## Maximum zone-centre phonon frequency without LO shift, formation energy and minimum optical phonon frequency of crystals of space group Pmmm that contain silicon

For 15 crystals of space group Pmmm that contain silicon, the table gives maximum zone-centre phonon frequency without LO shift, formation energy and minimum optical phonon frequency. The values come from PET-OMAD-S calculations that I run in UPET 0.3.1.

| crystal | max. phonon at Γ, no LO shift (cm⁻¹) | formation energy (eV/atom) | min. optical phonon at Γ (cm⁻¹) |
|---|---|---|---|
| Hf7NbSi8 | 348 | -0.517 | -42 |
| HfTi2MoSi4 | 388 | -0.461 | -79 |
| Zr2TaWSi4 | 371 | -0.329 | -99 |
| Zr2HfNbSi4 | 356 | -0.552 | -68 |
| V4Si3Ge | 415 | -0.326 | -58 |
| Hf2NbMoSi4 | 372 | -0.362 | -100 |
| Ta2SiGe | 356 | -0.198 | -103 |
| Zr2TaVSi4 | 376 | -0.433 | -89 |
| Zr3HfSi4 | 346 | -0.607 | -59 |
| ZrHfSi2 | 348 | -0.581 | 107 |
| Zr2SiGe | 326 | -0.643 | 96 |
| HfNb3Si4 | 388 | -0.441 | -63 |
| ZrVPd2Si4 | 344 | -0.582 | 34 |
| Ti3TaSi2Ge2 | 377 | -0.476 | -41 |
| Hf7TaSi8 | 348 | -0.500 | -42 |

Zr2SiGe has the lowest formation energy, -0.643 eV/atom, and Ta2SiGe the highest, -0.198 eV/atom. As a rule, though not a strict one, a crystal with a higher maximum zone-centre phonon frequency without LO shift also has a higher formation energy.

HfTi2MoSi4 and Ta2SiGe go against this: HfTi2MoSi4 has the higher maximum zone-centre phonon frequency without LO shift (388 cm⁻¹ against 356 cm⁻¹), yet its formation energy is lower, -0.461 eV/atom against -0.198 eV/atom. Averaged over the crystals that contain zirconium, 7 in all, the formation energy is -0.532 eV/atom. For the rest it is -0.410 eV/atom.

The negative values in the table mark imaginary frequencies, and an imaginary frequency shows that the structure isn't stable in this form.